## Lithium-doped crystals, calculated density of states near the Fermi level and substitution energy

Listed below are 11 lithium-doped crystals with their density of states near the Fermi level and substitution energy, as computed with PBEsol in GPAW.

| crystal | crystal structure | defect | DOS within 0.4 eV of the Fermi level (states/eV per atom) | substitution energy (eV) |
|---|---|---|---|---|
| Zn2C | rutile | Li-doped, cell of 24 atoms | 0.15 | -0.6 |
| CoNi3Si8 | Cmmm | Li-doped, cell of 24 atoms | 0.24 | 2.8 |
| ZnCu | CsCl type | Li-doped, cell of 32 atoms | 0.26 | 0.0 |
| Si2GeC | Pmm2 | Li-doped, cell of 32 atoms | 0.28 | -1.3 |
| Cu | fcc | Li-doped, cell of 27 atoms | 0.29 | -0.1 |
| Cu4Pd | P4_2/m | Li-doped, cell of 40 atoms | 0.32 | -0.4 |
| Al5Cu | Cmmm | Li-doped, cell of 36 atoms | 0.35 | 0.0 |
| Al5Cd2 | I4/mmm | Li-doped, cell of 35 atoms | 0.37 | -0.8 |
| Ti2Zn3Ge3 | C2/m | Li-doped, cell of 24 atoms | 0.45 | 0.0 |
| Cu3Se2 | P-42_1m | Li-doped, cell of 30 atoms | 0.55 | -1.3 |
| GaCo3 | P6_3/mmc | Li-doped, cell of 24 atoms | 1.27 | 1.4 |

The substitution energy does not vary in any consistent way with the density of states near the Fermi level among these crystals. Li-doped GaCo3 has the highest density of states near the Fermi level in the table, 1.27 states/eV per atom. The lowest value, 0.15 states/eV per atom, belongs to Li-doped Zn2C.

Defect energies are stated for neutral defects, with the pure elements as the reservoir for atoms added or removed.